**Table of elastic constant C11, Poisson's ratio and elastic constant C12 for crystals of space group P3m1 that contain sulfur**

Listed here are 10 crystals of space group P3m1 that contain sulfur, each with its elastic constant C11, Poisson's ratio and elastic constant C12 as calculated in LAMMPS at the Stillinger-Weber level.

| crystal | C11 (GPa) | Poisson's ratio | C12 (GPa) |
|---|---|---|---|
| Zn5CdTeS5 | 166.89 | 0.3530 | 86 |
| Hg6TeSe3S2 | 77.11 | 0.3467 | 42 |
| Zn5CdTe5S | 87.17 | 0.3268 | 44 |
| Zn6TeSe3S2 | 144.81 | 0.3222 | 70 |
| Zn2Cd2TeS3 | 142.73 | 0.3143 | 66 |
| CdHgS2 | 110.11 | 0.2857 | 44 |
| Zn2Cd4TeS5 | 134.78 | 0.2761 | 49 |
| Cd4TeSeS2 | 92.94 | 0.2593 | 33 |
| Cd6TeSe3S2 | 94.13 | 0.2585 | 33 |
| Cd5HgSeS5 | 111.72 | 0.2507 | 37 |

There is a general tendency for the Poisson's ratio to be higher in crystals whose elastic constant C12 is higher, with some exceptions. The tendency does not hold for Zn2Cd2TeS3 and Hg6TeSe3S2. Although the elastic constant C12 of Zn2Cd2TeS3 is higher (66 GPa against 42 GPa), its Poisson's ratio is lower than that of Hg6TeSe3S2 (0.3143 against 0.3467). The 5 crystals that contain zinc have a mean Poisson's ratio of 0.3185, while the others average 0.2802.